### Crystals that contain selenium: calculated bulk modulus, density, Young's modulus and volume per atom

The following data cover 16 crystals that contain selenium. For each crystal they give the bulk modulus, density, Young's modulus and volume per atom, calculated with PBE in VASP.

| crystal | bulk modulus (GPa) | density (g/cm³) | Young's modulus (GPa) | volume per atom (Å³) |
|---|---|---|---|---|
| Zn2TeSe (P3m1) | 47.9 | 5.27 | 60 | 26.558 |
| ZnCd3Se3S (R3m) | 49.9 | 5.13 | 48 | 27.191 |
| Mg5Se3S2 (I-4m2) | 49.3 | 2.77 | 47 | 25.288 |
| Zn2Hg2SeS3 (Pmm2) | 56.3 | 6.06 | 57 | 24.214 |
| Ba2Se3S (P1) | 31.5 | 4.56 | 33 | 33.007 |
| Ca2WSeO8 (I-4) | 75.7 | 4.91 | 88 | 13.261 |
| MgCd2SeS2 (P3m1) | 50.7 | 4.13 | 46 | 26.286 |
| Zn3SeS2 (P3m1) | 64.6 | 4.41 | 80 | 21.293 |
| ZnBeTeSe (P3m1) | 56.4 | 5.03 | 82 | 23.167 |
| Zn3CdSe2S2 (P3m1) | 57.8 | 4.73 | 64 | 23.280 |
| Al2SeS (Pmn2_1) | 34.0 | 2.70 | 46 | 25.384 |
| MgCd2HgSe4 (Pmm2) | 44.4 | 5.43 | 40 | 29.285 |
| Mg2Hg2TeSe2S (Pm) | 41.7 | 5.43 | 38 | 29.319 |
| Cd3TeSeS (Cm) | 43.8 | 5.23 | 40 | 30.466 |
| Cd4SeS3 (Pm-3m) | 69.5 | 6.02 | 84 | 21.543 |
| Be2HgTe2Se (I-4m2) | 52.2 | 6.14 | 69 | 24.906 |

The data show a tendency for the Young's modulus and the volume per atom to move in opposite directions. A crystal with a higher Young's modulus mostly has a smaller volume per atom. A counterexample is found in Zn2TeSe and Mg5Se3S2. With 60 GPa against 47 GPa, Zn2TeSe has the higher Young's modulus. With 26.558 Å³ against 25.288 Å³, its volume per atom is still larger than that of Mg5Se3S2. The volume per atom ranges from 13.261 Å³ for Ca2WSeO8 to 33.007 Å³ for Ba2Se3S.